Calculated density and volume per atom of crystals that contain gadolinium

For 12 crystals that contain gadolinium, the density and volume per atom were calculated with SevenNet-0 using SevenNet. The results are tabulated below. The mean atomic mass in the table was not a calculated result but followed from the formula.

```
crystal       structure  density (g/cm³)  mean atomic mass (u)  volume per atom (Å³)
GdAgSeO          I4_1md              7.6                    90                 19.73
GdY3Al4O12           Pm              5.7                    36                 10.53
Gd2MgGe2         P4/mbm              6.9                    97                 23.20
GdVO4          I4_1/amd              5.3                    45                 14.25
GdGaO3              R3c              7.7                    55                 11.78
GdN           rock salt              9.1                    86                 15.61
Gd2SO2            P-3m1              7.2                    76                 17.40
GdNi2       cubic Laves              9.8                    92                 15.52
GdCu5            P6/mmm              8.7                    79                 15.13
LaGdV2O6         P4/mmm              6.7                    49                 12.17
GdInO3             C2/m              7.1                    64                 14.92
GdMgGa            P-62m              6.0                    84                 23.29
```

Crystals with a larger volume per atom mostly had a higher mean atomic mass as well. GdMgGa and GdNi2 went against this tendency. GdMgGa had the larger volume per atom (23.29 Å³ against 15.52 Å³), yet its mean atomic mass (84 u) was lower than that of GdNi2 (92 u). Of all entries, GdMgGa gave the largest volume per atom (23.29 Å³) and GdY3Al4O12 the smallest (10.53 Å³).